Worked example: volume per atom, density of states near the Fermi level and formation energy of crystals that contain arsenic

All the values in the table below come from calculations, not measurements: PBEsol in the unnamed plane-wave code was used to work out the volume per atom, density of states near the Fermi level and formation energy of 13 crystals that contain arsenic.

\begin{tabular}{lrrr}
\hline
crystal & volume per atom (Å³) & DOS within 0.2 eV of the Fermi level (states/eV per atom) & formation energy (eV/atom) \\
\hline
B5As2PN2 (R3m) & 10.04 & 0.057 & -0.064 \\
Ga4As2PN (R3m) & 19.09 & 0.069 & -0.181 \\
AlSbAsN (R3m) & 20.11 & 0.071 & 0.367 \\
Ga2In2Bi3As (Pmm2) & 32.23 & 0.124 & 0.022 \\
Al2InAsN2 (P3m1) & 15.75 & 0.138 & -0.348 \\
In5As3N2 (R3m) & 22.63 & 0.151 & 0.106 \\
Sc5As4Se (I4/m) & 19.76 & 0.218 & -1.515 \\
Hf2AsP (P6\_3/mmc) & 18.26 & 0.227 & -1.275 \\
ThAs2 (P4/nmm) & 23.30 & 0.363 & -1.062 \\
AlAs (rock salt) & 18.04 & 0.393 & -0.236 \\
Mo5As4 (I4/m) & 16.52 & 0.468 & -0.325 \\
CaHfAsBr (Pmm2) & 22.37 & 0.632 & -0.789 \\
Ni3As (P6\_3/mmc) & 11.10 & 0.904 & -0.173 \\
\hline
\end{tabular}

Knowing the volume per atom of a crystal in this table tells us little about its density of states near the Fermi level. Of the crystals in the table, Ga2In2Bi3As has the largest volume per atom, at 32.23 Å³, and B5As2PN2 has the smallest, at 10.04 Å³.

Whether every one of these crystals can be made is not something these calculations reveal, and some exist only on paper.